## Calculated density and formation energy for crystals of space group P4/mmm

Entries: 9 crystals of space group P4/mmm. Columns: density and formation energy, as calculated with PBE in VASP. Only the mean atomic mass is not computed here. It is derived from the formula.

| crystal | density (g/cm³) | formation energy (eV/atom) | mean atomic mass (u) |
|---|---|---|---|
| Pt5SnPb | 16.579 | −0.19 | 185.9 |
| SnPb3Te3S | 7.237 | −0.35 | 144.4 |
| BaCaCu2Se4 | 4.989 | −0.95 | 77.5 |
| VGaPb2O6 | 8.642 | −1.65 | 63.1 |
| Ba3Zr2TaO9 | 6.864 | −3.14 | 61.3 |
| La2Al8Ru | 4.382 | −0.40 | 54.1 |
| Sr2AlBiO6 | 6.232 | −2.15 | 50.7 |
| LiInO | 5.508 | −1.12 | 45.9 |
| Li2MgAg | 3.384 | −0.17 | 36.5 |

As a rule, though not without exceptions, a crystal with a higher mean atomic mass also has a higher density. Not every pair follows this. For BaCaCu2Se4 the mean atomic mass is 77.5 u, for Ba3Zr2TaO9 it is 61.3 u, yet the density of BaCaCu2Se4, at 4.989 g/cm³, is lower than the 6.864 g/cm³ of Ba3Zr2TaO9.

Density equals mean atomic mass over volume per atom. BaCaCu2Se4 has heavier atoms than Ba3Zr2TaO9, but they take up 25.808 Å³ against 14.829 Å³, and that is why BaCaCu2Se4 ends up less dense. A further exception: La2Al8Ru has the higher mean atomic mass (54.1 u against 45.9 u), yet its density is lower than that of LiInO (4.382 g/cm³ against 5.508 g/cm³). Volume per atom: 20.489 Å³ for La2Al8Ru, 13.842 Å³ for LiInO. This alone explains why La2Al8Ru is the less dense crystal even with heavier atoms, since density is mean atomic mass over volume per atom. The density is highest for Pt5SnPb and lowest for Li2MgAg, at 16.579 g/cm³ and 3.384 g/cm³. Averaged over the 3 crystals that contain lead, the density is 10.819 g/cm³, against 5.226 g/cm³ for the remaining ones.